Unnamed-code calculations with r2SCAN supplied the mean nearest-neighbour distance and bulk modulus of the 14 crystals that contain tin tabulated below. As with all calculations of this kind, the results do not show whether each crystal can be made, and some exist only on paper.

```json
[
  {"crystal": "MgAuSn (P6_3mc)", "mean nearest-neighbour distance (Å)": 2.749, "bulk modulus (GPa)": 65.1},
  {"crystal": "SiSn4 (R-3m)", "mean nearest-neighbour distance (Å)": 2.700, "bulk modulus (GPa)": 48.7},
  {"crystal": "FeSn (CsCl type)", "mean nearest-neighbour distance (Å)": 2.679, "bulk modulus (GPa)": 162.2},
  {"crystal": "GeSn (zinc blende)", "mean nearest-neighbour distance (Å)": 2.654, "bulk modulus (GPa)": 54.7},
  {"crystal": "Sn4Se3S5 (R3m)", "mean nearest-neighbour distance (Å)": 2.614, "bulk modulus (GPa)": 42.1},
  {"crystal": "CdSnAsP (Cc)", "mean nearest-neighbour distance (Å)": 2.562, "bulk modulus (GPa)": 59.9},
  {"crystal": "Ni2CuSn3 (R-3c)", "mean nearest-neighbour distance (Å)": 2.544, "bulk modulus (GPa)": 114.9},
  {"crystal": "Si4GeSn3 (P-43m)", "mean nearest-neighbour distance (Å)": 2.506, "bulk modulus (GPa)": 67.3},
  {"crystal": "Si6Ge5Sn (P31m)", "mean nearest-neighbour distance (Å)": 2.400, "bulk modulus (GPa)": 80.0},
  {"crystal": "Ba2SnPbO6 (Fm-3m)", "mean nearest-neighbour distance (Å)": 2.251, "bulk modulus (GPa)": 124.6},
  {"crystal": "Ba3ZrSn2O9 (P-3m1)", "mean nearest-neighbour distance (Å)": 2.240, "bulk modulus (GPa)": 160.6},
  {"crystal": "SnC (wurtzite)", "mean nearest-neighbour distance (Å)": 2.182, "bulk modulus (GPa)": 137.7},
  {"crystal": "Sn3CO8 (C2)", "mean nearest-neighbour distance (Å)": 1.761, "bulk modulus (GPa)": 127.7},
  {"crystal": "SnC7 (P-43m)", "mean nearest-neighbour distance (Å)": 1.714, "bulk modulus (GPa)": 277.1}
]
```

In most cases, a crystal whose bulk modulus is higher has a smaller mean nearest-neighbour distance. Compared with Si6Ge5Sn, FeSn has a higher bulk modulus, 162.2 GPa against 80.0 GPa. Even so, its mean nearest-neighbour distance of 2.679 Å is larger than that of Si6Ge5Sn, 2.400 Å.